# Bulk moduli in crystals that contain platinum

I calculated the bulk moduli of 9 crystals that contain platinum with r2SCAN, using the unnamed plane-wave code, and the table lists the results. I did not calculate the mean atomic mass: it follows from the formula alone.

```
crystal  structure  mean atomic mass (u)  bulk modulus (GPa)
MoPt2         Immm                162.04                 294
MoPt3         Pmm2                170.30                 283
VPt3          R-3m                159.05                 253
Pt3Ga        Pm-3m                163.74                 240
ErPt3        Pm-3m                188.12                 193
TmPt3        Pm-3m                188.54                 190
MgPt         P2_13                109.69                 125
PtSn2        Fm-3m                144.17                 106
PtPb      P6_3/mmc                201.14                 105
```

I find the highest bulk modulus for MoPt2 and the lowest for PtPb, at 294 GPa and 105 GPa respectively. Between mean atomic mass and bulk modulus there is no evident link in these data.